# Elastic constant C44, mean nearest-neighbour distance and Debye temperature across elemental crystals

What follows are the calculated elastic constant C44, mean nearest-neighbour distance and Debye temperature of 7 elemental crystals. The method was PET-MAD-S 1.6, and the program was UPET.

| crystal | structure | C44 (GPa) | mean nearest-neighbour distance (Å) | elastic Debye temperature (K) |
|---|---|---|---|---|
| Sn | diamond | 25.51 | 2.85 | 187 |
| Pb | hcp | 2.61 | 3.51 | 76 |
| Ge | diamond | 43.98 | 2.46 | 304 |
| C | diamond | 521.49 | 1.54 | 2142 |
| Ge | P4_32_12 | 43.84 | 2.49 | 323 |
| Si | diamond | 69.01 | 2.36 | 597 |
| Cu | hcp | 38.26 | 2.53 | 341 |

Here, the mean nearest-neighbour distance runs against the elastic constant C44 for every crystal. The two orders are exact mirror images. The elastic constant C44 spans a range from 2.61 GPa for Pb to 521.49 GPa for C.